## Crystals that contain phosphorus and their calculated band gaps

Calculations with PW91, carried out in PySCF 2.15.1, provide the band gaps of the 11 crystals that contain phosphorus listed in the table below. Prior to these calculations, the crystal structures were relaxed with PBEsol. The mean atomic mass listed in the table is not a result of the calculations but follows directly from the chemical formula.

| crystal | structure | mean atomic mass (u) | band gap (eV) |
|---|---|---|---|
| Al3AsP2 | Imm2 | 36.3 | 1.5 |
| WP2 | Cmc2_1 | 81.9 | 0.0 |
| GaInP2 | P3m1 | 61.6 | 0.6 |
| AlGaSbP | Pmm2 | 62.4 | 0.3 |
| In6SbAs2P3 | P-4m2 | 87.8 | 0.0 |
| NbP | zinc blende | 61.9 | 0.0 |
| Al3InP4 | P-43m | 40.0 | 1.8 |
| GaAlP2 | P3m1 | 39.7 | 1.6 |
| NbP | I4_1md | 61.9 | 0.0 |
| AlGa3P4 | Pmm2 | 45.0 | 1.6 |
| Al6Sb3As2P | Cm | 59.0 | 0.5 |

Crystals with a larger band gap tend to have a lower mean atomic mass, although the relation is not strict. Al3InP4 departs from this tendency: its band gap is larger than that of Al3AsP2 (1.8 eV against 1.5 eV), yet its mean atomic mass is higher (40.0 u against 36.3 u). The 6 crystals that contain aluminium have a mean band gap of 1.2 eV, against 0.1 eV for the remaining crystals.

Measured band gaps are usually larger than those calculated with PW91.